The density, density of states near the Fermi level, volume per atom and formation energy of 8 crystals of space group P-6m2, calculated at the PBEsol level with ABINIT 10.8.3, are listed in the table.

| crystal | density (g/cm³) | DOS within 0.2 eV of the Fermi level (states/eV per atom) | volume per atom (Å³) | formation energy (eV/atom) |
|---|---|---|---|---|
| Ta2AsP | 11.97 | 0.147 | 16.223 | −0.817 |
| NbCo6W | 11.56 | 0.962 | 11.316 | −0.175 |
| HfAlWC | 11.52 | 0.528 | 14.458 | −0.413 |
| TiCo6W | 10.99 | 0.968 | 11.057 | −0.216 |
| ZrAlWC | 8.84 | 0.551 | 14.752 | −0.398 |
| TiAlWC | 8.51 | 0.531 | 13.200 | −0.502 |
| NbMoSiC | 7.25 | 0.460 | 13.104 | −0.438 |
| TiAl2Ag | 5.42 | 0.460 | 16.051 | −0.241 |

The volumes per atom range from 11.057 Å³ for TiCo6W to 16.223 Å³ for Ta2AsP. A larger volume per atom is generally accompanied by a lower density of states near the Fermi level, although the trend is not strict.

This tendency is not followed by ZrAlWC and NbMoSiC. Although the volume per atom of ZrAlWC is larger (14.752 Å³ against 13.104 Å³), its density of states near the Fermi level of 0.551 states/eV per atom is higher than the 0.460 states/eV per atom of NbMoSiC. The 5 crystals that contain tungsten show a mean volume per atom of 12.957 Å³, compared with 15.126 Å³ for the remaining ones. The volume per atom neither rises nor falls consistently in the series TiAlWC 13.200 Å³, ZrAlWC 14.752 Å³, HfAlWC 14.458 Å³, which differs only in one element taken from successive periods of the same group.